Listed are 8 sheets that contain tellurium with their band gap, ionisation energy and electron affinity, all calculated with r2SCAN as implemented in GPAW. All crystal structures are those relaxed with PBEsol before the present runs.

| crystal | band gap (eV) | ionisation energy (eV) | electron affinity (eV) |
|---|---|---|---|
| Pb2TeSe | 1.130 | 4.5 | 3.37 |
| PbTe | 1.432 | 4.6 | 3.12 |
| PtTe2 | 0.882 | 4.9 | 4.06 |
| Sb2Te3 | 0.950 | 4.9 | 4.00 |
| InGeSbTe4 | 0.294 | 5.1 | 4.85 |
| PbSb2Te4 | 1.001 | 5.2 | 4.17 |
| GaTe | 1.875 | 5.6 | 3.68 |
| Sc2PbTe4 | 1.043 | 5.6 | 4.58 |

The band gap ranges from 0.294 eV for InGeSbTe4 to 1.875 eV for GaTe. A larger electron affinity generally goes with a smaller band gap across these crystals. Sc2PbTe4 and PtTe2 go against this tendency: Sc2PbTe4 has the larger electron affinity (4.58 eV against 4.06 eV), yet its band gap is larger (1.043 eV against 0.882 eV). The mean band gap is 0.748 eV for the 3 crystals that contain antimony and 1.272 eV for all others.